The following values of effective hole mass and minimum direct gap were calculated for 10 crystals that contain lanthanum with r2SCAN, using the unnamed code. The mean atomic mass in the table is taken from the chemical formula, not from the calculations.

| crystal | hole mass (mₑ) | mean atomic mass (u) | minimum direct gap (eV) |
|---|---|---|---|
| LaScAl2O6 (R32) | 1.0 | 33 | 4.3 |
| LaHfAlPbO6 (F-43m) | 0.9 | 65 | 3.7 |
| La2ScAlO6 (P4/mmm) | 0.8 | 45 | 3.4 |
| LaTaO4 (Pbca) | 0.9 | 64 | 3.2 |
| LaSc2BiO6 (P-3m1) | 1.6 | 53 | 2.6 |
| La2ScAl3O9 (P-3m1) | 0.8 | 37 | 2.6 |
| LaLu2BiO6 (P-3m1) | 1.6 | 79 | 2.3 |
| LaNb2InO7 (I-4m2) | 1.6 | 50 | 1.6 |
| LaScTa2Se8 (Cm) | 2.3 | 98 | 0.9 |
| Cs3La3Si2Br4 (Cc) | 1.8 | 99 | 0.9 |

Where the effective hole mass is larger, the minimum direct gap is usually smaller. The tendency does not hold for LaScAl2O6 and La2ScAl3O9. Although LaScAl2O6 has the larger effective hole mass, 1.0 mₑ compared with 0.8 mₑ, its minimum direct gap of 4.3 eV is larger than the 2.6 eV of La2ScAl3O9.